This table gathers maximum shift of a host atom, outward shift of the neighbours and defect formation energy for 13 point defects in crystals that contain niobium. All of them came from PBE+D3(BJ) calculations run in VASP.

| crystal | crystal structure | defect | max. shift of a host atom (Å) | mean outward shift of neighbours (Å) | defect formation energy (eV) |
|---|---|---|---|---|---|
| Ta3NbS8 | Imm2 | S vacancy (site 4 of 4), cell of 23 atoms | 0.40 | 0.17 | 2.843 |
| NbWSeS3 | P3m1 | Se-on-W antisite, cell of 24 atoms | 0.19 | 0.10 | 4.974 |
| NbW3Se8 | Pmm2 | Se-on-W antisite (site 1 of 3), cell of 24 atoms | 0.17 | 0.10 | 4.425 |
| Nb2TeS3 | P3m1 | Nb vacancy (6-fold site), cell of 23 atoms | 0.14 | 0.08 | 5.900 |
| NbS2 | CdI2 type | Nb vacancy, +1% biaxial strain in the (0001) plane, cell of 26 atoms | 0.12 | -0.03 | 4.345 |
| NbWMo2S8 | P3m1 | S vacancy (site 5 of 8), cell of 35 atoms | 0.09 | 0.01 | 3.376 |
| NbW3S8 | Pmm2 | S vacancy (site 1 of 4), cell of 23 atoms | 0.05 | -0.04 | 3.655 |
| NbMo3S8 | Pmm2 | S vacancy (site 2 of 4), cell of 23 atoms | 0.05 | -0.02 | 3.451 |
| Nb3WSeS7 | P3m1 | W-on-Nb antisite (site 3 of 3), cell of 36 atoms | 0.05 | -0.04 | 0.655 |
| NbWTe2Se2 | P3m1 | Nb-on-W antisite, cell of 24 atoms | 0.04 | 0.03 | -1.087 |
| NbMoS4 | P-6m2 | Nb-on-Mo antisite, cell of 24 atoms | 0.03 | 0.03 | -0.525 |
| NbWS4 | P-6m2 | Nb-on-W antisite, cell of 24 atoms | 0.03 | 0.03 | -0.710 |
| NbMoSe2S2 | P-6m2 | S-on-Se antisite, cell of 24 atoms | 0.02 | -0.02 | -0.452 |

At one end of the range was the Nb vacancy in Nb2TeS3, with a defect formation energy of 5.900 eV. At the other was the Nb-on-W antisite in NbWTe2Se2, with -1.087 eV. Where the defect formation energy was higher, the maximum shift of a host atom was usually larger too. Not every pair followed this tendency. The Nb vacancy in NbS2 had the higher defect formation energy (4.345 eV against 2.843 eV for the S vacancy in Ta3NbS8), yet its maximum shift of a host atom was smaller: 0.12 Å against 0.40 Å. The S-on-Se antisite in NbMoSe2S2 and the Nb-on-W antisite in NbWTe2Se2 likewise went against the trend. With -0.452 eV, the S-on-Se antisite in NbMoSe2S2 had a higher defect formation energy than the Nb-on-W antisite in NbWTe2Se2 with -1.087 eV, while the maximum shift of a host atom of the S-on-Se antisite in NbMoSe2S2, 0.02 Å, was smaller than that of the Nb-on-W antisite in NbWTe2Se2, 0.04 Å. The defects were neutral, and their energies referred to atoms exchanged with the pure elements.